Below you'll find 15 films with (10-10) faces with their work function and density of states near the Fermi level. These are calculated values. The method was PBE, run in GPAW. I took structures that had already been relaxed with PBEsol.

```
crystal           crystal structure                     film  work function (eV)  DOS within 0.2 eV of the Fermi level (states/eV per atom)
NbN(10-10)                NiAs type                   12.8 Å                 3.6                                                      0.425
ZrN(10-10)                        –    8 Å, N at the surface                 3.9                                                      0.370
Cr3Te2Se(10-10)                   –  10 Å, Se at the surface                 4.5                                                      0.595
Ti4GaTl(10-10)                    –   8 Å, Tl at the surface                 4.1                                                      1.315
TiTaC2(10-10)                  R-3m                    5.4 Å                 4.2                                                      0.626
Ru(10-10)                       hcp                   14.0 Å                 4.8                                                      1.183
VSe(10-10)                NiAs type                   12.7 Å                 4.5                                                      0.998
Zr3AsN2(10-10)                    –   8 Å, As at the surface                 4.8                                                      0.475
Y(10-10)                        hcp                   12.5 Å                 3.3                                                      1.841
Ti3Be2Ga(10-10)               P-3m1                    3.7 Å                 3.6                                                      1.179
WMo2(10-10)               CdI2 type                   15.4 Å                 4.1                                                      0.639
Al9Cu7Ru2(10-10)                  –   7 Å, Ru at the surface                 4.2                                                      0.442
SrMg2(10-10)               P6_3/mmc                    5.6 Å                 2.7                                                      0.851
LiCdCu2(10-10)             P6_3/mmc                   11.0 Å                 3.9                                                      0.312
TaN(10-10)                NiAs type                   12.5 Å                 4.4                                                      0.288
```

There is no clear link between work function and density of states near the Fermi level among these crystals.